Calculated data: effective electron mass, effective hole mass and minimum direct gap of 10 crystals of three elements. Method: rSCAN. Program: VASP. Structures were relaxed with r2SCAN before these calculations.

| crystal | electron mass (mₑ) | hole mass (mₑ) | minimum direct gap (eV) |
|---|---|---|---|
| Si14GeSn (P-4m2) | 0.270 | 0.211 | 0.506 |
| Zn6Se5S (Cm) | 0.137 | 0.297 | 1.894 |
| TlCu7O4 (C2/m) | 0.235 | 0.507 | 0.820 |
| Cu7AgO4 (C2/m) | 2.121 | 0.655 | 0.677 |
| TaNbSe5 (Pmm2) | 0.929 | 0.852 | 0.868 |
| NaCu7O4 (C2/m) | 1.322 | 0.874 | 1.061 |
| MgSc2O4 (I4/mmm) | 0.833 | 1.082 | 3.479 |
| KNaBr2 (P-3m1) | 0.359 | 1.189 | 4.822 |
| LaScO3 (C2/m) | 1.054 | 1.704 | 3.560 |
| Na2TaO3 (C2/m) | 2.153 | 1.831 | 1.202 |

Na2TaO3 has the largest effective hole mass in the table, 1.831 mₑ. Si14GeSn has the smallest effective hole mass, 0.211 mₑ. A larger effective hole mass mostly goes with a larger minimum direct gap in this table. TaNbSe5 goes against this: its effective hole mass is larger than that of Zn6Se5S (0.852 mₑ against 0.297 mₑ), yet its minimum direct gap is smaller (0.868 eV against 1.894 eV). Split the table by whether the crystals contain sodium. The 3 that do have a mean effective hole mass of 1.298 mₑ. The others average 0.758 mₑ.